For 8 films with (10-10) faces, the surface energy and net spin moment per atom were calculated with PBEsol in GPAW and are given in the table.

```
crystal         crystal structure   film  surface energy (J/m²)  net moment per atom (μB)
CrPtSb2(10-10)              P-3m1  7.1 Å                    0.9                       0.8
CoNi(10-10)                  R-3m  3.5 Å                    2.8                       1.3
MnBi(10-10)             NiAs type  3.7 Å                    0.8                       1.8
VCrSe2(10-10)               P-3m1  6.3 Å                    0.6                       0.9
CoPt(10-10)                  R-3m  5.4 Å                    2.3                       1.2
CrFeTe2(10-10)              P-3m1  3.5 Å                    0.7                       1.4
NbFe2(10-10)             P6_3/mmc  4.1 Å                    3.2                       1.1
NbMnP2(10-10)               P-3m1  5.6 Å                    1.8                       0.7
```

NbFe2(10-10) has the highest surface energy in the set, 3.2 J/m², while VCrSe2(10-10) has the lowest surface energy, 0.6 J/m². Sorting by the surface energy gives no clear order in the net spin moment per atom.